Table of band gaps for crystals of three elements

We calculated the band gaps of 8 crystals of three elements with MS2, using GPAW, and collected the results in this table. For the structures, we relied on a prior relaxation with r2SCAN. Unlike the other columns, the mean atomic mass is simply worked out from each formula.

```json
[
  {"crystal": "NiAg2Sn (P4/nmm)", "mean atomic mass (u)": 98.29, "band gap (eV)": 0.0},
  {"crystal": "PtIrW2 (Pmm2)", "mean atomic mass (u)": 188.75, "band gap (eV)": 0.0},
  {"crystal": "LaNi3B2 (P6/mmm)", "mean atomic mass (u)": 56.10, "band gap (eV)": 0.0},
  {"crystal": "Rb4HgP2 (R-3m)", "mean atomic mass (u)": 86.34, "band gap (eV)": 1.1},
  {"crystal": "NaNbN2 (R-3m)", "mean atomic mass (u)": 35.98, "band gap (eV)": 1.3},
  {"crystal": "LiInO2 (I4_1/amd)", "mean atomic mass (u)": 38.44, "band gap (eV)": 2.1},
  {"crystal": "Rb4GeO4 (P-1)", "mean atomic mass (u)": 53.17, "band gap (eV)": 3.0},
  {"crystal": "KCdF3 (cubic perovskite)", "mean atomic mass (u)": 41.70, "band gap (eV)": 3.3}
]
```

In most cases, the crystals with a higher mean atomic mass show a smaller band gap. Rb4GeO4 and NaNbN2 go against the trend. With 53.17 u against 35.98 u, Rb4GeO4 has the higher mean atomic mass, yet its band gap of 3.0 eV is larger than the 1.3 eV of NaNbN2.